We look at 12 crystals that contain silicon in this table. The density, formation energy and volume per atom were calculated with SevenNet-l3i5, using SevenNet. The mean atomic mass is not a calculated result. It follows from the formula.

<table>
<tr><th>crystal</th><th>structure</th><th>mean atomic mass (u)</th><th>density (g/cm³)</th><th>formation energy (eV/atom)</th><th>volume per atom (Å³)</th></tr>
<tr><td>Al2SiO5</td><td>Pnma</td><td>20.26</td><td>3.1</td><td>-2.939</td><td>10.7</td></tr>
<tr><td>Si2GeO6</td><td>C222</td><td>24.98</td><td>2.8</td><td>-2.374</td><td>14.9</td></tr>
<tr><td>Ga2SiGeO7</td><td>Cm</td><td>32.01</td><td>4.7</td><td>-1.988</td><td>11.4</td></tr>
<tr><td>HfCo2MoSi2</td><td>Pmn2_1</td><td>74.75</td><td>9.2</td><td>-0.737</td><td>13.5</td></tr>
<tr><td>La2MnCoSi2</td><td>P-4m2</td><td>74.64</td><td>6.1</td><td>-0.618</td><td>20.2</td></tr>
<tr><td>InPt5Si</td><td>P4/mmm</td><td>159.76</td><td>16.2</td><td>-0.549</td><td>16.3</td></tr>
<tr><td>NbSi2</td><td>I4/mmm</td><td>49.69</td><td>5.7</td><td>-0.478</td><td>14.6</td></tr>
<tr><td>TaWSiC</td><td>R3m</td><td>101.22</td><td>12.5</td><td>-0.251</td><td>13.5</td></tr>
<tr><td>Si2C</td><td>Imm2</td><td>22.73</td><td>2.9</td><td>0.090</td><td>13.2</td></tr>
<tr><td>Si3Pb3N8</td><td>P-6</td><td>58.42</td><td>6.8</td><td>0.142</td><td>14.3</td></tr>
<tr><td>Si3Pb3N8</td><td>R3</td><td>58.42</td><td>7.3</td><td>0.233</td><td>13.2</td></tr>
<tr><td>SiSn5C6</td><td>P31m</td><td>57.81</td><td>6.4</td><td>0.621</td><td>15.1</td></tr>
</table>

Crystals with a higher density tend to have a higher mean atomic mass as well. Compare Al2SiO5 with Si2GeO6. The density is 3.1 g/cm³ for Al2SiO5 and 2.8 g/cm³ for Si2GeO6. By the tendency, you would expect the opposite of what we find: the mean atomic mass of Al2SiO5 is lower, 20.26 u against 24.98 u. Look at the volume per atom: 14.9 Å³ for Si2GeO6 and 10.7 Å³ for Al2SiO5. The atoms of Si2GeO6 are heavier, but they are spread over more room. Since density is mean atomic mass divided by volume per atom, Si2GeO6 comes out less dense. The mean density is 3.5 g/cm³ for the 3 crystals that contain oxygen. It is 8.1 g/cm³ for all the others.